Crystals of space group P-31c that contain fluorine: formation energy and lattice parameter c

Calculations with PBE+U in VASP gave the formation energy and lattice parameter c listed here. The table holds 12 crystals of space group P-31c that contain fluorine.

```
crystal	formation energy (eV/atom)	c (Å)
CaCrCuF6	-3.006	9.70
SrLiVF6	-3.591	10.55
LiZnCrF6	-2.943	9.06
SrMnZnF6	-3.269	10.49
SrTlNiF6	-2.809	10.17
SrMgFeF6	-3.555	10.38
BaNaCrF6	-3.487	10.82
MnAlCuF6	-2.916	9.08
SrVTlF6	-3.271	9.68
CrTlPbF6	-2.688	9.50
MnCrCuF6	-2.565	9.32
CdCoCuF6	-2.194	9.65
```

The lattice parameter c ranges from 9.06 Å for LiZnCrF6 to 10.82 Å for BaNaCrF6. There is a tendency here. A higher formation energy mostly means a smaller lattice parameter c. Compare CdCoCuF6 with LiZnCrF6. CdCoCuF6 has the higher formation energy: −2.194 eV/atom against −2.943 eV/atom. Its lattice parameter c is larger, though: 9.65 Å against 9.06 Å. The same happens with SrTlNiF6 and SrVTlF6. Here SrTlNiF6 has a higher formation energy of −2.809 eV/atom, while SrVTlF6 has −3.271 eV/atom. Still, the lattice parameter c of SrTlNiF6 is larger: 10.17 Å, compared with 9.68 Å for SrVTlF6.